## Films with (101) faces compared by surface energy and mean nearest-neighbour distance

This table contains calculated values of surface energy and mean nearest-neighbour distance for 12 films with (101) faces. All calculations were done in LAMMPS 22 Jul 2025 using EAM.

| crystal | crystal structure | film | surface energy (J/m²) | mean nearest-neighbour distance (Å) |
|---|---|---|---|---|
| Al4CuPt(101) | P4/mmm | 6.7 Å | 0.6 | 2.56 |
| Cu2Ag3(101) | P4/nmm | 11.2 Å | 1.2 | 2.66 |
| AlCu(101) | P4/mmm | 10.7 Å | 1.5 | 2.57 |
| TiCu(101) | P4/nmm | 8.3 Å | 1.6 | 2.60 |
| FeNi(101) | P4/mmm | 8.1 Å | 1.8 | 2.43 |
| PdPt(101) | P4/mmm | 13.5 Å | 1.9 | 2.69 |
| Zr2Ni(101) | I4/mcm | 6.1 Å | 1.9 | 2.67 |
| NiMo2(101) | I4/mcm | 7.4 Å | 2.2 | 2.49 |
| CoMo2(101) | I4/mcm | 7.4 Å | 2.3 | 2.50 |
| Ta2Ni(101) | I4/mcm | 5.7 Å | 2.3 | 2.55 |
| TiMo5(101) | P4/mmm | 12.0 Å | 2.3 | 2.71 |
| CoPt(101) | P4/mmm | 10.9 Å | 2.4 | 2.58 |

- The surface energy is highest for CoPt(101) (2.4 J/m²) and lowest for Al4CuPt(101) (0.6 J/m²).
- A clear trend of the mean nearest-neighbour distance with the surface energy is not found for these crystals.
- For the 4 crystals that contain copper, the mean surface energy is 1.2 J/m². The rest have a mean of 2.1 J/m².